**Mean nearest-neighbour distance and density computed for crystals of space group P-4m2**

The table lists the mean nearest-neighbour distance and density of 10 crystals of space group P-4m2, as calculated with PBE+D3(BJ) in Quantum ESPRESSO. Values of the mean atomic mass derive from the formula rather than from the calculations.

| crystal | mean nearest-neighbour distance (Å) | density (g/cm³) | mean atomic mass (u) |
|---|---|---|---|
| GaAlN2 | 1.91 | 4.7 | 31 |
| Mg2SeS | 2.48 | 2.8 | 40 |
| AlInP2 | 2.42 | 3.7 | 51 |
| AlSbP2 | 2.44 | 3.6 | 53 |
| AlInAs2 | 2.51 | 4.8 | 73 |
| GaAlSb2 | 2.66 | 4.9 | 85 |
| Cd2TeS | 2.63 | 5.4 | 96 |
| InCuTe2 | 2.80 | 6.8 | 108 |
| HgIF | 2.54 | 7.2 | 115 |
| Hg2TeSe | 2.73 | 7.8 | 152 |

A tendency is seen for the mean nearest-neighbour distance to be larger in crystals whose mean atomic mass is higher. An exception is HgIF: its mean atomic mass is higher than that of GaAlSb2 (115 u against 85 u), yet its mean nearest-neighbour distance is smaller (2.54 Å against 2.66 Å). The mean nearest-neighbour distance ranges from 1.91 Å for GaAlN2 to 2.80 Å for InCuTe2.